The table below lists the minimum direct gap, volume per atom and width of the top valence band of 7 crystals of two elements, all calculated with PBEsol in the unnamed plane-wave code.

| crystal | structure | minimum direct gap (eV) | volume per atom (Å³) | top valence band width (eV) |
|---|---|---|---|---|
| CoP2 | P2_1/c | 0.5 | 12.64 | 0.86 |
| SiC | P6_3mc | 3.2 | 10.34 | 2.47 |
| Si3N4 | P6_3/m | 4.4 | 10.47 | 1.38 |
| BeS | zinc blende | 5.5 | 14.15 | 3.44 |
| SiSe2 | Ibam | 1.7 | 28.60 | 0.77 |
| BeSe | zinc blende | 4.3 | 16.86 | 3.37 |
| Ga2O3 | R-3m | 2.9 | 11.78 | 0.57 |

In this table, minimum direct gap and volume per atom show no clear relation to each other. SiSe2 tops the list for volume per atom with 28.60 Å³, while SiC comes last with 10.34 Å³.